This table holds calculated values, not measured ones: the mean nearest-neighbour distance and effective electron mass of 6 sheets that contain antimony, obtained with rev-vdW-DF2 in VASP.

| crystal | form | mean nearest-neighbour distance (Å) | electron mass (mₑ) |
|---|---|---|---|
| LiSbO2 | 2 layers | 1.993 | 0.4 |
| GeBiSbTe4 | single layer | 3.019 | 0.1 |
| Ge2BiSb3Te8 | single layer | 2.975 | 0.1 |
| Sb2S2O | single layer | 2.300 | 0.7 |
| Sb2Te2Se | single layer | 2.947 | 0.1 |
| Sb2S3 | 3 layers | 2.723 | 0.1 |

- The largest mean nearest-neighbour distance in the table belongs to GeBiSbTe4, at 3.019 Å, and the smallest to LiSbO2, at 1.993 Å.
- A larger effective electron mass usually goes with a smaller mean nearest-neighbour distance here.
- The tendency does not hold for Sb2S2O and LiSbO2. The effective electron mass of Sb2S2O is 0.7 mₑ and that of LiSbO2 is 0.4 mₑ, but the mean nearest-neighbour distance of Sb2S2O, 2.300 Å, is larger than the 1.993 Å of LiSbO2.